The table lists the work function and maximum atomic spin moment of 6 films with (001) faces, calculated with r2SCAN in VASP 6.6.1. We relax all structures with PBE before these calculations.

| crystal | crystal structure | film | work function (eV) | max. spin moment of an atom (μB) |
|---|---|---|---|---|
| EuS(001) | rock salt | 11.7 Å | 2.4 | 6.55 |
| Cs2Mo(001) | Pnma | 6.3 Å | 1.8 | 4.00 |
| Mn2As(001) | P4/nmm | 12.6 Å | 3.7 | 3.90 |
| LaMnSi2(001) | Cmcm | 4.0 Å | 3.4 | 3.73 |
| Fe(001) | bcc | 5.7 Å | 3.8 | 3.17 |
| Fe2Ni3(001) | – | 13 Å, Ni at the surface | 4.3 | 2.99 |

Crystals with a larger maximum atomic spin moment mostly have a smaller work function. One exception is EuS(001) compared with Cs2Mo(001). Its maximum atomic spin moment is larger (6.55 μB against 4.00 μB), while its work function is larger (2.4 eV against 1.8 eV). Fe2Ni3(001) tops the table in work function with 4.3 eV. Cs2Mo(001) sits at the bottom with 1.8 eV.